# Crystals that contain iron: net spin moments per atom

This table holds net spin moments per atom for 12 crystals that contain iron. The calculations used PBE+U as implemented in GPAW 26.7.0. The relaxed structures come from PBEsol. The mean atomic mass is not a calculated result. It follows from the formula.

```
crystal    structure  net moment per atom (μB)  mean atomic mass (u)
Fe4Se3F5        Cmcm                      1.26                  46.3
La2AlFeO6     P4/mmm                      0.49                  45.7
BaTiFe2O6         R3                      0.00                  39.3
Rb2KFeF6       Fm-3m                      0.50                  38.0
SrFeNO2       P4/mmm                      0.60                  37.9
GeFe2O4       spinel                      1.14                  35.5
NbFeO4         I-4m2                      0.00                  35.5
ZnFeCo4O8        R3m                      1.34                  34.6
Fe4CoCuO8      F-43m                      1.57                  33.8
FeF2          rutile                      0.00                  31.3
Fe4O3F5         Cmcm                      1.58                  30.5
LiFeS2O8        C2/m                      0.42                  21.2
```

The net spin moment per atom and the mean atomic mass show no clear relation in this table.